Using SIESTA with PBE, I obtained ionisation energy, band gap and electron affinity for 10 films with (11-20) faces that contain antimony. These are listed in the table. All structures used here had first been relaxed with PBEsol.

```
crystal,crystal structure,film,ionisation energy (eV),band gap (eV),electron affinity (eV)
Al2SbP(11-20),R3m,14.4 Å,4.611,0.31,4.300
InAuSb2(11-20),P3m1,6.4 Å,4.563,0.17,4.395
GaIn2Sb3(11-20),P3m1,4.5 Å,4.680,1.16,3.525
BiSb(11-20),R3m,13.3 Å,4.296,0.23,4.069
GaIn4Sb2P3(11-20),R3m,8.5 Å,4.726,1.01,3.717
AlGa2Sb2P(11-20),P3m1,8.4 Å,4.719,0.82,3.903
GaSb(11-20),wurtzite,6.5 Å,4.791,0.54,4.249
Al2Ga2InSb5(11-20),R3m,8.8 Å,4.531,0.73,3.805
AlGa4Sb5(11-20),R3m,8.7 Å,4.455,0.68,3.774
GaInSb2(11-20),R3m,4.5 Å,4.692,1.15,3.546
```

The largest value of electron affinity in this set, 4.395 eV, is that of InAuSb2(11-20). The smallest, 3.525 eV, is that of GaIn2Sb3(11-20). Sorting by electron affinity shows a tendency: the crystals with a larger electron affinity mostly have a smaller band gap. An exception is AlGa2Sb2P(11-20): its electron affinity (3.903 eV) is larger than that of AlGa4Sb5(11-20) (3.774 eV), yet its band gap (0.82 eV) is larger than that of AlGa4Sb5(11-20) (0.68 eV). I separated the 7 crystals that contain gallium from the rest. Their mean electron affinity is 3.788 eV, that of the rest 4.255 eV.